The table lists the minimum direct gap, ionisation energy and electron affinity of 6 films with (010) faces, calculated with HSE06@PBE in GPAW. These calculations were performed on structures that had already been relaxed at the PBEsol level.

```
crystal          crystal structure                     film  minimum direct gap (eV)  ionisation energy (eV)  electron affinity (eV)
Ge2SnTe3(010)                   Cm                    4.2 Å                     1.11                    4.49                     3.6
Ga3InAs2P2(010)                 Cm                    6.0 Å                     1.27                    5.52                     4.6
InI(010)                         –  12 Å, In at the surface                     1.97                    4.79                     3.0
Cs2RbKS6(010)                   Cm                   11.4 Å                     2.53                    5.14                     2.6
Ga2Se3(010)                     Cc                    5.8 Å                     2.54                    6.10                     3.8
Mg2CdO3(010)                  Immm                    4.4 Å                     3.23                    6.23                     3.0
```

The minimum direct gap and the ionisation energy largely increase together: the higher the ionisation energy, the larger the minimum direct gap in most cases. An exception to this tendency is Ga3InAs2P2(010): its ionisation energy is higher than that of InI(010) (5.52 eV against 4.79 eV), yet its minimum direct gap is smaller (1.27 eV against 1.97 eV). At the upper end of the range of minimum direct gap lies Mg2CdO3(010) with 3.23 eV. At the lower end lies Ge2SnTe3(010) with 1.11 eV.